The following table contains calculated values: the formation energy and maximum atomic spin moment of 14 crystals that contain zirconium, obtained with PBE in GPAW. A note on the mass column. No calculation is needed for it. It comes from the chemical formula alone.

\begin{tabular}{lrrr}
\hline
crystal & formation energy (eV/atom) & mean atomic mass (u) & max. spin moment of an atom (μB) \\
\hline
ZrNb2Mn8Al (P3m1) & -0.2317 & 61.96 & 1.103 \\
Zr2NbMn8Al (P3m1) & -0.2331 & 61.82 & 1.205 \\
Zr2ZnNi2Ge (Amm2) & -0.4833 & 72.97 & 0.274 \\
ZrVPb2S6 (P-3m1) & -0.7788 & 74.89 & 0.631 \\
ZrTiCrN3 (Imm2) & -1.2468 & 38.85 & 2.298 \\
ZrVN2 (Pmmm) & -1.2866 & 42.55 & 1.701 \\
Zr3Ti3CrN7 (Cm) & -1.4855 & 40.52 & 2.396 \\
Zr3VN4 (Cmmm) & -1.5119 & 47.58 & 1.473 \\
ZrFeO3 (R3c) & -2.3403 & 39.01 & 3.365 \\
Cs2ZrCu3F12 (R-3m) & -2.4599 & 43.09 & 0.735 \\
ZrHfMo2O8 (C222) & -2.5256 & 49.13 & 1.530 \\
Sr2ZrMnO6 (P4/mmm) & -2.7106 & 41.74 & 2.713 \\
ZrTi2MoO8 (C222) & -2.7482 & 34.24 & 1.308 \\
ZrHf2MoO8 (Amm2) & -2.9417 & 56.01 & 1.659 \\
\hline
\end{tabular}

In this set, ZrFeO3 has the largest maximum atomic spin moment: 3.365 μB. Zr2ZnNi2Ge lies at the other end, with 0.274 μB. Now compare maximum atomic spin moment and mean atomic mass. Crystals with a larger maximum atomic spin moment mostly have a lower mean atomic mass. This is a tendency, not a strict rule. Not every pair follows the trend. For ZrVN2 the maximum atomic spin moment is 1.701 μB and the mean atomic mass is 42.55 u. For ZrTi2MoO8 they are 1.308 μB and 34.24 u. So ZrVN2 has the larger maximum atomic spin moment, but its mean atomic mass is higher. Look at the 5 crystals that contain oxygen. On average their maximum atomic spin moment is 2.115 μB. For all the others it is 1.313 μB.

Calculations of this kind do not tell us whether all of these crystals can be made. Some exist only on paper.